The table below lists Poisson's ratio, longitudinal speed of sound, transverse speed of sound and minimum optical phonon frequency for 10 crystals that contain tantalum, calculated with HSE06 in the unnamed plane-wave code.

| crystal | Poisson's ratio | longitudinal speed of sound (km/s) | transverse speed of sound (km/s) | min. optical phonon at Γ (cm⁻¹) |
|---|---|---|---|---|
| LuTaO4 (Cmc2_1) | 0.2498 | 4.86 | 2.81 | 70.0 |
| MgTa2O6 (C2/m) | 0.3365 | 5.03 | 2.50 | -129.9 |
| TaRuGe (P-6m2) | 0.3199 | 5.42 | 2.79 | 120.0 |
| HfTa2SiC4 (P3m1) | 0.3439 | 5.49 | 2.68 | 65.1 |
| Y2TaP3O (Immm) | 0.2932 | 5.92 | 3.20 | -114.0 |
| HfTa3CN3 (Pm-3m) | 0.2872 | 6.18 | 3.38 | 104.0 |
| LuTaN2 (P6_3/mmc) | 0.2081 | 6.30 | 3.82 | 88.8 |
| TaCrN (P4/nmm) | 0.2429 | 6.96 | 4.05 | 113.6 |
| ZrTa3C4 (Pmmm) | 0.2067 | 7.14 | 4.34 | 89.3 |
| TaV3C4 (Pm-3m) | 0.2010 | 8.96 | 5.48 | 205.4 |

As Poisson's ratio goes up, transverse speed of sound mostly goes down: entries with a higher Poisson's ratio usually show a lower transverse speed of sound. HfTa2SiC4 goes against this: its Poisson's ratio is higher than that of MgTa2O6 (0.3439 against 0.3365), yet its transverse speed of sound is higher (2.68 km/s against 2.50 km/s).

A negative phonon frequency here is the usual way of writing an imaginary one. It indicates that the structure is not stable in this form.